Computed change in volume per atom, distance to the site's neighbours and substitution energy for silicon-doped crystals

Here we look at 11 silicon-doped crystals. For each one, the change in volume per atom, distance to the site's neighbours and substitution energy were computed with PBEsol, using Quantum ESPRESSO, and the results are collected in the table.

```
crystal,crystal structure,defect,change in volume (%),mean distance to neighbours (Å),substitution energy (eV)
HfO2,P2_1/c,"Si-doped, cell of 24 atoms",-2.7,2.03,4.2
InCuSe2,I-42d,"Si-doped, cell of 32 atoms",-1.3,2.44,1.5
Sc2Al,P6_3/mmc,"Si-doped, cell of 36 atoms",-0.9,3.01,-0.7
Hf3Ru3As2P,P-6,"Si-doped, cell of 27 atoms",-0.5,2.54,-0.9
Be2AlGaIr4,R-3m,"Si-doped, cell of 32 atoms",-0.5,2.47,-0.4
InGaZnO4,R3m,"Si-doped, cell of 28 atoms",-0.4,1.76,-1.1
NbP,Imm2,"Si-doped, +0.75% biaxial strain in the (100) plane, cell of 36 atoms",0.1,2.56,1.5
GaInP2,P-4m2,"Si-doped, cell of 32 atoms",0.4,2.46,1.6
AlGaCO,P3m1,"Si-doped, cell of 36 atoms",1.8,2.34,1.7
HfMoC,P31m,"Si-doped, cell of 27 atoms",3.5,2.61,2.6
Y2Sc3N5,Immm,"Si-doped, cell of 30 atoms",4.1,2.53,6.3
```

Plotting distance to the site's neighbours against change in volume per atom for these crystals would give no clear trend. The largest distance to the site's neighbours belongs to Si-doped Sc2Al (3.01 Å), the smallest to Si-doped InGaZnO4 (1.76 Å).

The defects here are neutral, and their energies are for atoms exchanged with the pure elements.